Computed effective electron mass and formation energy in crystals that contain aluminium

The table lists 8 crystals that contain aluminium with their effective electron mass and formation energy, all calculated with PBE+D3(BJ) in GPAW 26.7.0.

```
crystal,structure,electron mass (mₑ),formation energy (eV/atom)
AlCuCl4,Cmmm,0.411,-1.153
AlInO3,R32,0.262,-2.245
AlGa2Sb3,P3m1,0.026,-0.108
AlGa9In2Se3S9,P31m,0.181,-0.678
AlGa2In9Se12,P31m,0.089,-0.498
AlCuBr4,Cmmm,0.296,-0.905
AlInTeSe,Pm,0.130,-0.415
Al2GaIn3Se4S2,Cm,0.154,-0.591
```

Of the crystals in the table, AlCuCl4 has the largest effective electron mass, 0.411 mₑ, and AlGa2Sb3 the smallest, 0.026 mₑ. Sorting by effective electron mass roughly sorts by formation energy as well, but in the opposite direction.

AlCuCl4 and AlInO3 go the other way. Although the effective electron mass of AlCuCl4 is larger (0.411 mₑ versus 0.262 mₑ), its formation energy of -1.153 eV/atom is higher than the -2.245 eV/atom found for AlInO3. Averaged over the 4 crystals that contain gallium, the effective electron mass is 0.113 mₑ. Over the rest it is 0.275 mₑ.